### Table of surface energy, ionisation energy and mean nearest-neighbour distance for films with (110) faces

The calculations used PBEsol as implemented in SIESTA. They were carried out for 8 films with (110) faces. The table gives the resulting surface energy, ionisation energy and mean nearest-neighbour distance.

```
crystal	crystal structure	film	surface energy (J/m²)	ionisation energy (eV)	mean nearest-neighbour distance (Å)
CuCl(110)	zinc blende	16.9 Å	-0.1	5.451	2.269
HgS(110)	zinc blende	22.9 Å	0.3	5.391	2.517
NiS2(110)	Pa-3	3.9 Å	0.9	5.339	2.128
KCl(110)	CsCl type	15.9 Å	0.3	5.227	3.205
CsTlICl(110)	P4mm	6.8 Å	0.1	4.763	3.084
MgTe2(110)	Pa-3	12.4 Å	0.6	4.653	2.835
ScAlN2(110)	P4/mmm	6.4 Å	1.3	3.508	2.073
YNiBi(110)	half-Heusler	9.0 Å	1.4	3.329	2.648
```

Crystals with a higher surface energy mostly have a lower ionisation energy. NiS2(110) and CsTlICl(110) go against this tendency. NiS2(110) has the higher surface energy, 0.9 J/m² against 0.1 J/m². Yet its ionisation energy is higher, 5.339 eV against 4.763 eV.